## Crystals of space group Cmmm and their density and Debye temperature

I ran 11 crystals of space group Cmmm through VASP at the PBEsol level. The table gives their density and Debye temperature.

```
crystal    density (g/cm³)  elastic Debye temperature (K)
HgPt3O6               12.3                         349.37
TaAl                  10.5                         343.20
TiPt2                 16.3                         345.65
NbMnO4                 5.3                         564.81
ZrTi2SiO8              4.6                         772.16
VAl                    4.7                         582.41
NbAl                   6.1                         458.74
NbMo3                 10.0                         439.46
HfTi2CrN4              8.3                         736.29
Al4RuOs                8.0                         571.13
MgAl3                  2.5                         476.18
```

Crystals with a higher density mostly have a lower Debye temperature. It's a tendency, not a rule. It doesn't hold for every pair. HfTi2CrN4 has a density of 8.3 g/cm³ and MgAl3 one of 2.5 g/cm³. Still, the Debye temperature of HfTi2CrN4 (736.29 K) is higher than that of MgAl3 (476.18 K). The highest Debye temperature in the table belongs to ZrTi2SiO8 (772.16 K). The lowest belongs to TaAl (343.20 K). I split the table. The 3 crystals that contain titanium average 618.03 K in Debye temperature. The remaining ones average 473.16 K.